# Results for point defects in crystals that contain tellurium: distance to the site's neighbours and density of states near the Fermi level

So far I have finished 9 point defects in crystals that contain tellurium. The table shows their distance to the site's neighbours and density of states near the Fermi level, all calculated with r2SCAN in the unnamed plane-wave code.

| crystal | crystal structure | defect | mean distance to neighbours (Å) | DOS within 0.4 eV of the Fermi level (states/eV per atom) |
|---|---|---|---|---|
| GaCuTe2 | R3m | Pb-doped, cell of 28 atoms | 3.0585 | 0.225 |
| ScTe | NiAs type | 25% S, +1% biaxial strain in the (0001) plane | 2.7766 | 0.683 |
| ThBaTe4 | C2/m | I-doped, cell of 36 atoms | 3.3149 | 0.108 |
| PtTeSe | P3m1 | Sb-doped, cell of 27 atoms | 2.8506 | 0.268 |
| GaTe | rock salt | I-doped, cell of 32 atoms | 3.0608 | 0.390 |
| Y4TeSe2 | R-3m | 25% P | 2.7888 | 0.588 |
| CsTe2O6 | R-3m | As-doped, cell of 36 atoms | 1.8791 | 0.070 |
| CuTe | – | As-doped, sheet, cell of 32 atoms | 2.4891 | 0.350 |
| Ge2Te3 | – | 3.57% Al, sheet | 2.5607 | 0.423 |

In this table, the distance to the site's neighbours and the density of states near the Fermi level show no clear connection. ScTe with 25% S comes out with the highest density of states near the Fermi level in the table, 0.683 states/eV per atom, while the lowest density of states near the Fermi level, 0.070 states/eV per atom, belongs to As-doped CsTe2O6.